### Crystals of space group Fm-3m that contain chlorine, band gap and lattice parameter a

I ran LAK calculations in VASP on 8 crystals of space group Fm-3m that contain chlorine to get their band gap and lattice parameter a. The table gives the results. I did not calculate the mean atomic mass. It comes from the chemical formula alone.

| crystal | mean atomic mass (u) | band gap (eV) | a (Å) |
|---|---|---|---|
| TiNbCl6 | 44.2 | 0.000 | 9.7177 |
| K2SnCl6 | 45.5 | 3.148 | 9.9216 |
| Cs2AgAsCl6 | 66.1 | 1.745 | 10.5303 |
| Cs2ScAgCl6 | 63.1 | 3.859 | 10.5416 |
| Cs2AgSbCl6 | 70.8 | 1.936 | 10.7919 |
| Cs2AgBiCl6 | 79.5 | 2.516 | 10.8906 |
| Cs2NaLaCl6 | 64.0 | 5.562 | 10.9322 |
| RbK2ScCl6 | 42.1 | 4.784 | 11.0077 |

The largest lattice parameter a here belongs to RbK2ScCl6, at 11.0077 Å. At the other end is TiNbCl6, with 9.7177 Å. On the whole, the lattice parameter a is larger where the band gap is larger. K2SnCl6 does not fit this: its band gap is larger than that of Cs2AgSbCl6 (3.148 eV against 1.936 eV), yet its lattice parameter a is smaller (9.9216 Å against 10.7919 Å). I see the same kind of exception for Cs2ScAgCl6 and Cs2AgBiCl6. With 3.859 eV, Cs2ScAgCl6 has a larger band gap than Cs2AgBiCl6 with 2.516 eV, but its lattice parameter a of 10.5416 Å is smaller than the 10.8906 Å of Cs2AgBiCl6. For the 5 entries that contain caesium, the mean lattice parameter a comes to 10.7373 Å, compared with 10.2157 Å for all others. The series Cs2AgAsCl6 10.5303 Å, Cs2AgSbCl6 10.7919 Å, Cs2AgBiCl6 10.8906 Å shows the lattice parameter a rising with each heavier element of the group.